**Results for sheets that contain tungsten: mean nearest-neighbour distance and layer spacing**

For 16 sheets that contain tungsten, the mean nearest-neighbour distance and layer spacing come from calculations with PET-MAD-S 1.6+D3(BJ) in UPET 0.3.1. The table collects them.

| crystal | form | mean nearest-neighbour distance (Å) | layer spacing (Å) |
|---|---|---|---|
| WMoS4 | 2 layers | 2.403 | 6.129 |
| WS2 | 3 layers | 2.408 | 6.138 |
| W4SeS7 | 2 layers | 2.416 | 6.202 |
| W3SeS5 | 2 layers | 2.419 | 6.220 |
| WMoSeS3 | 2 layers | 2.423 | 6.233 |
| W2SnSe2S4 | 2 layers | 2.461 | 6.280 |
| W2MoSe2S4 | 2 layers | 2.429 | 6.299 |
| WMoSe2S2 | 2 layers | 2.446 | 6.383 |
| WSeS | 5 layers | 2.450 | 6.384 |
| W3TeS5 | 2 layers | 2.439 | 6.494 |
| WMoTeS3 | 2 layers | 2.450 | 6.516 |
| WMo3Se7S | 2 layers | 2.494 | 6.534 |
| WTeS | 4 layers | 2.519 | 6.617 |
| WAsBr | 3 layers | 2.560 | 6.669 |
| WMoTe2Se2 | 3 layers | 2.610 | 6.772 |
| WSe2 | parallel, Se over Se | 2.530 | 7.078 |

WMoTe2Se2 has the largest mean nearest-neighbour distance in the table, 2.610 Å. WMoS4 has the smallest, 2.403 Å. As a tendency, the mean nearest-neighbour distance is larger in crystals whose layer spacing is larger. Compare W3TeS5 with W2SnSe2S4. The layer spacing is 6.494 Å for W3TeS5 and 6.280 Å for W2SnSe2S4. The mean nearest-neighbour distance is 2.439 Å for W3TeS5 and 2.461 Å for W2SnSe2S4, so it is smaller for the crystal with the larger layer spacing.